Calculated volume per atom and density of crystals that contain ruthenium

For 12 crystals that contain ruthenium, the volume per atom and density were calculated with PBE, using the unnamed code. The results are gathered in the table below. The mean atomic mass in the table is not a result of the calculations. It follows directly from the formula.

```
crystal    structure  volume per atom (Å³)  density (g/cm³)  mean atomic mass (u)
LiRuSe2        P-6m2                  18.8             5.86                  66.5
TlRuS3      P6_3/mmc                  22.3             5.99                  80.3
RuS2          P6/mmm                  14.6             6.27                  55.1
Ru2Si2N       P4/mmm                  13.9             6.50                  54.5
IrRuSi3         Cmmm                  17.5             7.17                  75.5
RuC2          I4/mmm                   8.5             8.12                  41.7
BeRu3     Cu3Au type                  12.8            10.10                  78.1
TiRu4         P2_1/m                  14.2            10.57                  90.4
Ru2Mo    cubic Laves                  15.0            10.99                  99.4
RuBi       rock salt                  21.4            12.05                 155.0
RuBi       CsCl type                  19.7            13.07                 155.0
RuBi          P4/mmm                  19.6            13.12                 155.0
```

The volume per atom ranges from 8.5 Å³ for RuC2 to 22.3 Å³ for TlRuS3. Crystals with a higher mean atomic mass tend to have a larger volume per atom as well.

TiRu4 and LiRuSe2 are one example that goes against this tendency. TiRu4 has the higher mean atomic mass (90.4 u against 66.5 u), but its volume per atom is smaller: 14.2 Å³ against 18.8 Å³. The 3 crystals that contain bismuth have a mean volume per atom of 20.2 Å³, while the others average 15.3 Å³.

With PBE, calculated volumes are usually a little too large, so the densities come out a little too low.